**Electronic permittivity and minimum direct gap across crystals of space group I-4**

Below are 12 crystals of space group I-4 with their electronic permittivity and minimum direct gap, calculated with r2SCAN using the unnamed code. The mean atomic mass is not a calculated result. It follows from the formula.

```
crystal    mean atomic mass (u)  electronic relative permittivity  minimum direct gap (eV)
GeSnSe4                    84.5                              6.40                    1.858
GaCuSiSe4                  68.2                              7.47                    1.881
BeAg2GeS4                  53.2                              6.45                    1.963
GaAgSiSe4                  74.5                              6.54                    2.345
Al5AsN4                    26.6                              5.56                    2.384
Na2CuPS4                   33.6                              4.98                    2.507
ZnAlGaSe4                  68.3                              6.15                    2.545
InPS4                      45.7                              5.12                    2.925
Mg2SiGeN4                  25.7                              4.42                    4.157
SnSiO4                     35.1                              2.47                    4.212
Si5GeN8                    23.2                              4.52                    4.469
LiGeBO4                    22.1                              2.87                    5.846
```

Where the electronic permittivity is higher, the minimum direct gap is usually smaller. GaAgSiSe4 and GeSnSe4 go against this. GaAgSiSe4 has the higher electronic permittivity (6.54 against 6.40), yet its minimum direct gap is larger (2.345 eV against 1.858 eV).